# Minimum optical phonon frequency, mean nearest-neighbour distance and maximum zone-centre phonon frequency without LO shift of crystals that contain zinc

For 19 crystals that contain zinc, the table gives minimum optical phonon frequency, mean nearest-neighbour distance and maximum zone-centre phonon frequency without LO shift. The values come from PBEsol calculations run in VASP 6.6.1.

\begin{tabular}{lrrrr}
\hline
crystal & structure & min. optical phonon at Γ (cm⁻¹) & mean nearest-neighbour distance (Å) & max. phonon at Γ, no LO shift (cm⁻¹) \\
\hline
ZnFe3 & Cu3Au type & 202 & 2.533 & 303.3 \\
ZnRe2 & I4/mmm & 186 & 2.607 & 226.2 \\
ZnBeS2 & P-4m2 & 142 & 2.170 & 565.7 \\
HfZnAl2N4 & Pm & 115 & 1.920 & 760.3 \\
Zn2AlPd & F-43m & 112 & 2.634 & 250.2 \\
Mg6ZnO7 & I4/mmm & 110 & 2.102 & 661.2 \\
Sc2ZnSn & P4/mmm & 109 & 2.922 & 228.0 \\
Mg2ZnPd & P4/mmm & 98 & 2.744 & 297.3 \\
TiZnO3 & C2/m & 95 & 1.856 & 810.3 \\
ZnAgSb & half-Heusler & 93 & 2.749 & 149.1 \\
ZnInNO & Pmc2\_1 & 70 & 2.031 & 595.5 \\
ZnMoN2 & P6\_3/mmc & 68 & 2.122 & 722.6 \\
ZnBe3Te4 & R3m & 44 & 2.450 & 499.4 \\
MgZn2CdO4 & Amm2 & 41 & 1.989 & 574.8 \\
Ca2ZnAs2 & I4/mmm & 38 & 2.534 & 330.2 \\
CaMg2ZnCd2Se6 & Cm & 28 & 2.558 & 296.5 \\
MgZnCd2Te4 & P3m1 & 24 & 2.738 & 266.6 \\
Zn3SnO4 & P3m1 & 12 & 2.008 & 536.9 \\
CaZnHgTe3 & P3m1 & 11 & 2.762 & 217.8 \\
\hline
\end{tabular}

On the whole, maximum zone-centre phonon frequency without LO shift runs against mean nearest-neighbour distance: where the mean nearest-neighbour distance is larger, the maximum zone-centre phonon frequency without LO shift tends to be lower. The trend does not hold for Mg2ZnPd and ZnRe2. Although the mean nearest-neighbour distance of Mg2ZnPd is larger (2.744 Å versus 2.607 Å), its maximum zone-centre phonon frequency without LO shift is higher (297.3 cm⁻¹ versus 226.2 cm⁻¹). Sc2ZnSn and TiZnO3 mark the two ends of the range in mean nearest-neighbour distance, with 2.922 Å and 1.856 Å.